**Results for crystals that contain lithium: Young's modulus, formation energy, elastic constant C44 and transverse speed of sound**

Below are calculated values of Young's modulus, formation energy, elastic constant C44 and transverse speed of sound for 6 crystals that contain lithium. All calculations used PBEsol in the unnamed code.

\begin{tabular}{lrrrr}
\hline
crystal & Young's modulus (GPa) & formation energy (eV/atom) & C44 (GPa) & transverse speed of sound (km/s) \\
\hline
Li2PbF6 (P321) & 42.68 & -2.3932 & 15.59 & 1.783 \\
LiScRhSb (F-43m) & 158.43 & -0.8920 & 85.86 & 2.946 \\
LiYRhSb (F-43m) & 143.47 & -0.8712 & 68.91 & 2.731 \\
LiLuRhSb (F-43m) & 149.55 & -0.8432 & 77.19 & 2.429 \\
LiInSe2 (I4\_1/amd) & 71.23 & -0.7752 & 25.41 & 2.314 \\
LiSbSe2 (I4\_1/amd) & 77.53 & -0.6456 & 21.40 & 2.422 \\
\hline
\end{tabular}

For these crystals, the formation energy is not a useful indicator of the elastic constant C44. The formation energy is highest for LiSbSe2, at -0.6456 eV/atom, and lowest for Li2PbF6, at -2.3932 eV/atom.